**Formation energy, density and mean nearest-neighbour distance of crystals of space group P4/mmm that contain iridium**

Below, 14 crystals of space group P4/mmm that contain iridium are compared by their formation energy, density and mean nearest-neighbour distance. Every entry is a calculated result, obtained with PBE in VASP 6.6.1.

```
crystal	formation energy (eV/atom)	density (g/cm³)	mean nearest-neighbour distance (Å)
TaCo2Ir	-0.3944	15.5	2.64
CuPdIr4	0.7408	15.2	2.59
NbIr	-0.5496	14.8	2.81
CoNiIr2Ru4	0.0790	14.2	2.63
Al2PtIr	-0.9388	12.8	2.64
Co2AgIr	0.3714	12.7	2.65
Nb2CoIr	-0.2962	12.0	2.71
Al2RhIr	-1.0153	10.6	2.60
PdIrSi2	-0.2571	10.6	2.62
Ti2MnIr	-0.6976	10.1	2.60
Al2CoIr	-0.7778	10.0	2.52
KGdIr2S6	-0.5871	6.3	2.52
Ni2IrRuSi8	-0.4002	6.1	2.38
Ni3IrSi8	-0.4026	5.9	2.37
```

The table shows a tendency for the density to grow as the mean nearest-neighbour distance grows. The tendency does not hold for Nb2CoIr and CuPdIr4. Of the two, Nb2CoIr has the larger mean nearest-neighbour distance, at 2.71 Å compared with 2.59 Å. Its density, however, is lower: 12.0 g/cm³ compared with 15.2 g/cm³. The mean nearest-neighbour distance hardly separates CuPdIr4 (2.59 Å) from Ti2MnIr (2.60 Å). The density does, with 15.2 g/cm³ against 10.1 g/cm³. The mean density is 7.5 g/cm³ for the 3 crystals that contain silicon. It is 12.2 g/cm³ for all other crystals in the table. The density ranges from 5.9 g/cm³ for Ni3IrSi8 to 15.5 g/cm³ for TaCo2Ir.